Here we look at 7 crystals of three elements. For each one, the table gives the effective electron mass and band gap, calculated with LDA using the unnamed plane-wave code. The crystal structures themselves come from an earlier relaxation with PBE, a separate method.

| crystal | electron mass (mₑ) | band gap (eV) |
|---|---|---|
| ZnSnO3 (R3c) | 0.169 | 1.0 |
| ZrSi3C4 (P3m1) | 0.652 | 0.8 |
| HfSi3C4 (P3m1) | 0.843 | 1.1 |
| TiSi3C4 (P3m1) | 0.999 | 1.0 |
| AgNO3 (R-3c) | 1.810 | 1.6 |
| NaNO3 (R-3c) | 2.297 | 2.9 |
| LiNO3 (R-3c) | 4.041 | 2.9 |

Look at the series TiSi3C4 1.0 eV, ZrSi3C4 0.8 eV, HfSi3C4 1.1 eV. Only one element is swapped, each time for the next one down its group, yet the band gap does not move in one direction throughout. Crystals with a larger band gap mostly have a larger effective electron mass as well. Here is one case that does not fit: the band gap is 1.0 eV for ZnSnO3 and 0.8 eV for ZrSi3C4, while the effective electron mass is 0.169 mₑ for ZnSnO3 and 0.652 mₑ for ZrSi3C4, so ZnSnO3 has the smaller effective electron mass of the two.